## Computed Debye temperature and density for crystals of space group P3m1 that contain sulfur

I calculated the Debye temperature and density of 9 crystals of space group P3m1 that contain sulfur with Stillinger-Weber, running LAMMPS 22 Jul 2025, and set out the values in the table below.

```
crystal      elastic Debye temperature (K)  density (g/cm³)
Zn3HgTe2S2                          251.74              5.9
Zn2CdTeS2                           318.21              5.0
Hg4SeS3                             192.21              7.9
Zn3Cd3Se2S4                         318.71              4.9
Hg6TeS5                             183.40              7.8
Zn3Cd3Se5S                          279.52              5.4
Cd6TeS5                             295.45              5.1
Zn6TeS5                             334.79              4.4
CdHgSeS                             230.23              6.7
```

A higher Debye temperature goes, in most cases, with a lower density. A counterexample: Hg4SeS3 (Debye temperature 192.21 K, density 7.9 g/cm³) and Hg6TeS5 (Debye temperature 183.40 K, density 7.8 g/cm³). The Debye temperature of Hg4SeS3 is higher, yet its density is higher. Whether all of these crystals can be synthesised is not something these calculations reveal, and some of them exist only on paper.